# Overview of the calculated change in volume per atom and distance to the site's neighbours of point defects in crystals that contain lead

Calculations with PBE, carried out in SIESTA 5.4.2, provided the change in volume per atom and distance to the site's neighbours of the 13 point defects in crystals that contain lead given in the table.

```
crystal     crystal structure                                                             defect  change in volume (%)  mean distance to neighbours (Å)
Pb2SeS                 P4/nmm                                                              25% P                -1.046                             3.03
PbSe                   I4/mmm                    6.25% Au, +1% biaxial strain in the (001) plane                -0.925                             2.95
SrCa2MgPb2             Pmn2_1                                                           12.5% Ga                -0.881                             3.11
MgPbSeS                   R3m                                          P-doped, cell of 28 atoms                -0.429                             2.75
La2PbS4                 I-42d                                         Au-doped, cell of 28 atoms                -0.155                             3.04
SnPbTe2                  R-3m                                                           14.3% Sb                 0.091                             3.16
NbCoPb                   Imm2                      25% Fe, +3% biaxial strain in the (110) plane                 0.570                             2.65
NbAlPb2O6              P4/mmm                                                            8.33% F                 0.663                             2.14
PbS2                     Ibam  Al-doped, +1% biaxial strain in the (100) plane, cell of 24 atoms                 0.909                             2.84
PbO2                 P4_2/mnm                                          N-doped, cell of 24 atoms                 1.040                             2.30
HfSnPb2O6                Amm2                                                            16.7% N                 1.781                             2.19
BaZr2PbO6                Pmm2                                                           8.33% Cl                 4.803                             2.55
TiNbPb2O6              P4/mmm                                                            16.7% N                 6.295                             2.23
```

Of the crystals listed, TiNbPb2O6 with 16.7% N has the largest change in volume per atom (6.295 %) and Pb2SeS with 25% P the smallest change in volume per atom (-1.046 %). The changes in volume per atom and distances to the site's neighbours in the table are broadly anticorrelated: crystals with a larger change in volume per atom mostly show a smaller distance to the site's neighbours. This trend is not followed by SnPbTe2 with 14.3% Sb and PbSe with 6.25% Au. For SnPbTe2 with 14.3% Sb, the change in volume per atom is 0.091 % and the distance to the site's neighbours is 3.16 Å, while for PbSe with 6.25% Au they are -0.925 % and 2.95 Å. Thus the change in volume per atom of SnPbTe2 with 14.3% Sb is larger, but its distance to the site's neighbours is larger.